Computed basal-plane Drude plasma energy, formation energy and product of resistivity and mean free path for a set of crystals of space group I4/mmm that contain cobalt

Listed here are 18 crystals of space group I4/mmm that contain cobalt together with their basal-plane Drude plasma energy, formation energy and product of resistivity and mean free path, as calculated in VASP at the PBEsol level. No calculation is needed for the mean atomic mass, which is determined by the formula.

<table>
<tr><th>crystal</th><th>basal-plane Drude plasma energy (eV)</th><th>formation energy (eV/atom)</th><th>resistivity × mean free path (×10⁻¹⁶ Ω m²)</th><th>mean atomic mass (u)</th></tr>
<tr><td>CaCo2P2</td><td>3.665</td><td>-0.95</td><td>13.0</td><td>43.98</td></tr>
<tr><td>CoCu3</td><td>5.214</td><td>0.18</td><td>8.2</td><td>62.39</td></tr>
<tr><td>CaCo2As2</td><td>3.607</td><td>-0.65</td><td>13.9</td><td>61.56</td></tr>
<tr><td>LaCo2B2</td><td>3.594</td><td>-0.52</td><td>13.7</td><td>55.68</td></tr>
<tr><td>Co4Pd</td><td>6.767</td><td>0.06</td><td>6.0</td><td>68.43</td></tr>
<tr><td>LaCo2Ge2</td><td>3.060</td><td>-0.64</td><td>13.5</td><td>80.41</td></tr>
<tr><td>Co2NiCu</td><td>6.172</td><td>0.11</td><td>6.4</td><td>60.03</td></tr>
<tr><td>CoNiPt2</td><td>6.777</td><td>-0.09</td><td>5.9</td><td>126.95</td></tr>
<tr><td>ScCo2Si2</td><td>3.396</td><td>-0.86</td><td>13.7</td><td>43.80</td></tr>
<tr><td>LaCo2P2</td><td>3.850</td><td>-1.08</td><td>12.7</td><td>63.74</td></tr>
<tr><td>YCo2Ge2</td><td>3.223</td><td>-0.69</td><td>13.9</td><td>70.41</td></tr>
<tr><td>Fe2CoPt</td><td>6.100</td><td>-0.07</td><td>6.6</td><td>91.43</td></tr>
<tr><td>CoCu2</td><td>6.548</td><td>0.13</td><td>7.3</td><td>62.01</td></tr>
<tr><td>Fe2CoNi</td><td>6.156</td><td>0.01</td><td>6.4</td><td>57.33</td></tr>
<tr><td>Co4Ir</td><td>5.981</td><td>0.07</td><td>5.6</td><td>85.59</td></tr>
<tr><td>YCo2Si2</td><td>3.433</td><td>-0.90</td><td>13.9</td><td>52.59</td></tr>
<tr><td>Al4Co</td><td>6.654</td><td>-0.24</td><td>9.8</td><td>33.37</td></tr>
<tr><td>Al2Co2Cu</td><td>4.757</td><td>-0.27</td><td>10.8</td><td>47.08</td></tr>
</table>

The basal-plane Drude plasma energy of CoNiPt2, 6.777 eV, is close to that of Al4Co, 6.654 eV. Their product of resistivity and mean free path, however, is quite different, at 5.9 ×10⁻¹⁶ Ω m² and 9.8 ×10⁻¹⁶ Ω m². Crystals with a higher basal-plane Drude plasma energy generally have a smaller product of resistivity and mean free path, though not without exception.

Compare Al4Co and Co4Ir: the basal-plane Drude plasma energy is higher for Al4Co (6.654 eV as opposed to 5.981 eV), yet the product of resistivity and mean free path of Al4Co is larger, at 9.8 ×10⁻¹⁶ Ω m² against 5.6 ×10⁻¹⁶ Ω m². CaCo2As2 and LaCo2Ge2 also run against the trend: CaCo2As2 has the higher basal-plane Drude plasma energy (3.607 eV against 3.060 eV), yet its product of resistivity and mean free path of 13.9 ×10⁻¹⁶ Ω m² is larger than that of LaCo2Ge2 (13.5 ×10⁻¹⁶ Ω m²). Splitting the table, the 3 crystals that contain nickel give a mean product of resistivity and mean free path of 6.2 ×10⁻¹⁶ Ω m², while the others give 10.8 ×10⁻¹⁶ Ω m².